### Computed values of minimum direct gaps across crystals of space group I-4

For 9 crystals of space group I-4, the minimum direct gaps were calculated with HSE06@PBE using GPAW 26.7.0. The results are collected in the following table. The atomic positions and cell parameters were fixed at the result of a preceding relaxation with PBEsol. The mean atomic mass is obtained from the composition and does not depend on the calculations.

| crystal | minimum direct gap (eV) | mean atomic mass (u) |
|---|---|---|
| Mg2SiSnN4 | 3.687 | 31.4 |
| ZrHfGe2O8 | 6.229 | 45.2 |
| MgCdCl4 | 5.458 | 46.4 |
| Al2HgS4 | 3.287 | 54.7 |
| SrZrHfPbO6 | 4.893 | 66.1 |
| InCdSbS4 | 1.970 | 68.2 |
| ZnHgSnS4 | 2.248 | 73.3 |
| MgAg2SiTe4 | 1.655 | 97.3 |
| GaInAg2Te4 | 1.018 | 113.8 |

- Of the crystals in the table, ZrHfGe2O8 has the largest minimum direct gap at 6.229 eV, and GaInAg2Te4 the smallest at 1.018 eV.
- Across the table, the mean atomic mass tends to decrease as the minimum direct gap increases, though not in every case.
- Not every pair follows the trend, however. MgCdCl4 has a larger minimum direct gap than Mg2SiSnN4, with 5.458 eV compared with 3.687 eV, but its mean atomic mass of 46.4 u is higher than the 31.4 u of Mg2SiSnN4.